Calculated values for crystals of space group P6_3mc that contain antimony, density, formation energy and lattice parameter a

Using PET-MAD-S 1.6 in UPET, we computed the density, formation energy and lattice parameter a of 6 crystals of space group P6_3mc that contain antimony. The table summarizes what came out.

| crystal | density (g/cm³) | formation energy (eV/atom) | a (Å) |
|---|---|---|---|
| KSnSb | 4.24 | -0.453 | 4.449 |
| LiBeSb | 4.52 | -0.329 | 4.161 |
| ScVSbP | 5.57 | -0.872 | 3.634 |
| VSbC2 | 5.87 | 0.695 | 3.370 |
| BeAgSb | 6.63 | 0.195 | 4.417 |
| BeAuSb | 8.87 | 0.060 | 4.374 |

The largest lattice parameter a in the table belongs to KSnSb, and the smallest lattice parameter a belongs to VSbC2. Knowing the formation energy of a crystal in this set does not tell you much about its lattice parameter a.